For 13 crystals of space group I-4m2, the shear modulus, minimum direct gap and Poisson's ratio were calculated with PBEsol, using VASP 6.6.1, and the results are collected in the table.

```
crystal,shear modulus (GPa),minimum direct gap (eV),Poisson's ratio
Si2Ge3Sn,46.2,0.15,0.23
AlGa4Sb5,30.8,0.22,0.25
AlGa2SbAs2,36.8,0.26,0.26
AlB2AsP2,88.0,0.55,0.21
Al5Sb2P3,36.9,0.80,0.28
Al2InSbP2,34.8,0.87,0.28
Zn2HgS3,26.0,0.88,0.34
Zn5TeSe2S2,29.0,1.09,0.31
AlGa2P3,50.6,1.66,0.25
Zn2BeSe3,34.2,1.91,0.29
MgScS2I,14.0,2.13,0.38
SnSiO4,70.9,2.70,0.33
ZrSi2SnO8,94.9,2.81,0.30
```

Crystals with a higher Poisson's ratio tend to have a larger minimum direct gap as well. The Poisson's ratio of Al5Sb2P3 is higher than that of AlGa2P3, 0.28 compared with 0.25, and still its minimum direct gap is smaller: 0.80 eV for Al5Sb2P3, 1.66 eV for AlGa2P3. The Poisson's ratio spans from 0.21 for AlB2AsP2 to 0.38 for MgScS2I.